# Table of maximum zone-centre phonon frequency without LO shift, volume per atom and minimum optical phonon frequency for crystals of space group P-62m

We calculate the maximum zone-centre phonon frequency without LO shift, volume per atom and minimum optical phonon frequency of 7 crystals of space group P-62m with PBEsol in VASP 6.6.1, and the table below gives the results. We add the mean atomic mass from the formula. It is not a result of the calculations.

```
crystal      mean atomic mass (u)  max. phonon at Γ, no LO shift (cm⁻¹)  volume per atom (Å³)  min. optical phonon at Γ (cm⁻¹)
Zr3Al3NiCu2                  60.0                                353.74                  16.0                              131
RbO                          50.7                                856.72                  20.6                               64
NaO                          19.5                                868.95                  12.3                              148
BaF2                         58.4                                347.86                  17.2                               43
Ta5NbN6                      90.1                                711.44                  11.2                              149
KSe                          59.0                                260.94                  33.6                               42
AlAu5                       168.6                                197.70                  16.6                               57
```

- The volume per atom is largest for KSe, at 33.6 Å³, and smallest for Ta5NbN6, at 11.2 Å³.
- We see volume per atom and minimum optical phonon frequency move in opposite directions in most rows: a crystal with a larger volume per atom usually has a lower minimum optical phonon frequency.
- RbO and BaF2 go against this tendency: RbO has the larger volume per atom (20.6 Å³ against 17.2 Å³), yet its minimum optical phonon frequency is higher, 64 cm⁻¹ against 43 cm⁻¹.